Computed volume per atom and Young's modulus of crystals of space group Fmm2

The table that follows gives calculated values of volume per atom and Young's modulus for 6 crystals of space group Fmm2. All calculations were run in VASP with PBEsol.

| crystal | volume per atom (Å³) | Young's modulus (GPa) |
|---|---|---|
| Al2B2P3N | 13.4 | 202.71 |
| Si3Sn | 24.5 | 91.62 |
| GaAgHg2Se2S2 | 24.8 | 46.14 |
| Mg2ZnHgTe2S2 | 26.9 | 44.72 |
| Al2Ga2Sb3As | 27.3 | 81.15 |
| Cs2SnBr3Cl3 | 33.1 | 15.64 |

Where the Young's modulus is higher, the volume per atom is usually smaller. Counter to this trend, the Young's modulus of Al2Ga2Sb3As (81.15 GPa) is higher than that of GaAgHg2Se2S2 (46.14 GPa), and yet the volume per atom of Al2Ga2Sb3As (27.3 Å³) is larger than that of GaAgHg2Se2S2 (24.8 Å³).